## Table of band gaps for crystals that contain nitrogen

For 7 crystals that contain nitrogen, the band gaps listed here were obtained from calculations with LDA (VWN), carried out in FLEUR. Before these calculations, the structures were relaxed with a different method, PBEsol. The mean atomic mass is not a result of the calculations. It follows directly from the chemical formula.

| crystal | mean atomic mass (u) | band gap (eV) |
|---|---|---|
| Al2PN (Pmn2_1) | 24.7 | 0.15 |
| ScGaN2 (R-3m) | 35.7 | 1.33 |
| KTiCuN2 (P-4m2) | 35.7 | 1.03 |
| Y2ScAlN4 (C2/m) | 38.2 | 0.18 |
| Ti2NbN3 (I4/mmm) | 38.4 | 0.00 |
| Cr3GaN (Pm-3m) | 47.9 | 0.00 |
| ZrTaN2 (P-6m2) | 75.0 | 0.00 |

In general, a larger band gap is accompanied by a lower mean atomic mass, though the relation is not strict. Compare ScGaN2 and Al2PN: the band gap is larger for ScGaN2 (1.33 eV against 0.15 eV), whereas the mean atomic mass of ScGaN2 is higher (35.7 u against 24.7 u). This does not follow the tendency.

It is common for LDA (VWN) to give band gaps smaller than measured ones.